### Calculated maximum atomic spin moment and maximum gap near the Fermi level of point defects in crystals that contain oxygen

Calculations with PBE in CP2K 2026.2 gave the maximum atomic spin moment and maximum gap near the Fermi level of 13 point defects in crystals that contain oxygen. The table below shows the results. Before the calculations, all structures were relaxed with PBEsol.

| crystal | crystal structure | defect | max. spin moment of an atom (μB) | max. gap near the Fermi level (eV) |
|---|---|---|---|---|
| TiMnO3 | R3c | Mn vacancy, cell of 39 atoms | 4.5 | 0.26 |
| SiGeN2O | P2_1 | 8.33% S | 0.7 | 1.80 |
| MgZn2O3 | P31m | Zn vacancy (site 2 of 2), cell of 35 atoms | 0.0 | 1.83 |
| Ta2O5 | C2/c | 5% N | 0.8 | 2.01 |
| LaYNb2O8 | C2 | La interstitial, cell of 25 atoms | 0.3 | 2.02 |
| Hf3TiO8 | I-42m | Hf vacancy (8-fold site), cell of 23 atoms | 0.6 | 2.62 |
| La2YScO6 | Amm2 | Sc interstitial, cell of 31 atoms | 0.5 | 2.81 |
| SiGeO4 | C222_1 | V-doped, cell of 24 atoms | 1.0 | 2.92 |
| ZrHf3O8 | Pmm2 | N-doped, cell of 24 atoms | 0.7 | 2.95 |
| Li2TaNbO6 | R3 | Li vacancy (site 1 of 2), cell of 39 atoms | 0.1 | 3.38 |
| SiO2 | Ima2 | 6.25% N | 0.8 | 3.78 |
| ScAlO3 | R3c | 12.5% Zr | 0.5 | 4.09 |
| Al2O3 | R-3c | Zr-doped, cell of 40 atoms | 1.0 | 5.46 |

Knowing the maximum atomic spin moment of a crystal in this table says little about its maximum gap near the Fermi level. The maximum atomic spin moment ranges from 0.0 μB for the Zn vacancy in MgZn2O3 to 4.5 μB for the Mn vacancy in TiMnO3.